## Table of band gap, ionisation energy and electron affinity for films with (10-10) faces

The table lists the band gap, ionisation energy and electron affinity of 9 films with (10-10) faces, as calculated with PBEsol in VASP. The calculations were based on structures previously relaxed with PBE.

\begin{tabular}{lrrrrr}
\hline
crystal & crystal structure & film & band gap (eV) & ionisation energy (eV) & electron affinity (eV) \\
\hline
MgS(10-10) & P6\_3mc & 7.0 Å & 2.7 & 6.638 & 3.91 \\
AlN(10-10) & wurtzite & 10.8 Å & 2.6 & 5.698 & 3.10 \\
GaN(10-10) & wurtzite & 5.6 Å & 1.8 & 5.793 & 4.01 \\
ZnSe(10-10) & wurtzite & 14.0 Å & 1.5 & 5.713 & 4.25 \\
CdS(10-10) & P6\_3mc & 7.3 Å & 1.3 & 5.880 & 4.54 \\
CdSe(10-10) & wurtzite & 7.6 Å & 1.3 & 5.755 & 4.46 \\
BaLiBi(10-10) & P-62m & 7.3 Å & 0.4 & 2.820 & 2.42 \\
Pb3Te2S(10-10) & P-3m1 & 11.7 Å & 0.4 & 4.613 & 4.22 \\
NaS(10-10) & P-62m & 11.1 Å & 0.2 & 3.782 & 3.56 \\
\hline
\end{tabular}

The ionisation energy mostly increases along with the band gap. An exception is AlN(10-10): its band gap is larger than that of CdS(10-10) (2.6 eV against 1.3 eV), yet its ionisation energy is lower (5.698 eV against 5.880 eV).